PBE calculations in VASP supply the band gaps for the 9 crystals of space group Amm2 that contain oxygen of this table. Mean atomic masses come from the chemical formulas, not from the calculations.

```
crystal    mean atomic mass (u)  band gap (eV)
MgO                        20.2           4.44
Na3MgBiO4                  40.7           2.25
SnBi2O5                    77.1           2.08
MnO                        35.5           0.84
Te3O                       99.7           0.15
Li2AlO2                    14.6           0.00
Al3Bi2O                    85.8           0.00
Sn2TeO3                    68.8           0.00
Ta2NbO4                    74.1           0.00
```

No clear link between the band gap and the mean atomic mass appears in these data.